For this report I calculated the minimum direct gap, ionisation energy and electron affinity of 7 sheets that contain sulfur, using PBEsol+D3(BJ) in GPAW, and the results are gathered in the table below. All structures had first been relaxed with PBE+D3(BJ), and these relaxed structures were then used for the calculations.

```
crystal                  form  minimum direct gap (eV)  ionisation energy (eV)  electron affinity (eV)
ZnPS3                2 layers                      2.4                    6.01                     3.9
Ga2SeS               4 layers                      1.4                    5.50                     4.1
InS       parallel, S over In                      1.3                    6.00                     4.7
As2S3            single layer                      2.2                    5.39                     3.2
Bi2Se2S          single layer                      1.3                    5.81                     4.8
CaBiS2F          single layer                      0.7                    4.97                     4.3
Sb4Se3S3             2 layers                      0.3                    5.40                     5.1
```

- ZnPS3 comes out with the largest minimum direct gap in the table, 2.4 eV, whilst Sb4Se3S3 has the smallest minimum direct gap, 0.3 eV.
- On the whole, crystals with a larger electron affinity have a smaller minimum direct gap, although the pattern is not perfect.
- One exception concerns Bi2Se2S and CaBiS2F. The electron affinity is larger for Bi2Se2S (4.8 eV) than for CaBiS2F (4.3 eV), while the minimum direct gap of Bi2Se2S, at 1.3 eV, is larger than that of CaBiS2F, at 0.7 eV.
- If the table is split into the 3 crystals that contain selenium and the remainder, the mean minimum direct gap is 1.0 eV for the first group and 1.6 eV for the second.